The volume per atom and density of crystals that contain tin

The table below holds 14 crystals that contain tin. Its columns give the volume per atom and density. The values come from calculations with PET-OMat-S+D3(BJ) in UPET. Unlike the other columns, the mean atomic mass is not computed. It is taken from the formula.

| crystal | structure | volume per atom (Å³) | mean atomic mass (u) | density (g/cm³) |
|---|---|---|---|---|
| SnI4 | P2/c | 39.257 | 125.26 | 5.3 |
| CdSnTe2 | R3m | 34.804 | 121.58 | 5.8 |
| CdCu2SnSe4 | I-42m | 24.259 | 84.26 | 5.8 |
| Sn3PbO4 | Amm2 | 17.736 | 78.42 | 7.3 |
| TiNiSn | half-Heusler | 16.867 | 75.09 | 7.4 |
| ZrSnS4 | P-3m1 | 22.195 | 56.36 | 4.2 |
| HfSn3O8 | P-4m2 | 11.537 | 55.22 | 7.9 |
| SnO2 | Pccn | 18.366 | 50.24 | 4.5 |
| SnO2 | P6_222 | 22.756 | 50.24 | 3.7 |
| ZrSnO4 | C2/m | 14.698 | 45.66 | 5.2 |
| SiSnC2 | P-4m2 | 12.887 | 42.70 | 5.5 |
| SnF4 | I4/mmm | 13.905 | 38.94 | 4.7 |
| MgSnO3 | R-3 | 11.467 | 38.20 | 5.5 |
| SnSiO4 | I4_1/amd | 10.814 | 35.13 | 5.4 |

Crystals with a higher mean atomic mass mostly have a larger volume per atom as well. This is a tendency, not a strict rule. Compare TiNiSn with SnO2 (P6_222). The mean atomic mass of TiNiSn is higher, 75.09 u against 50.24 u. But the volume per atom of TiNiSn is smaller, 16.867 Å³ against 22.756 Å³. The volume per atom is largest for SnI4 (39.257 Å³). It is smallest for SnSiO4 (10.814 Å³).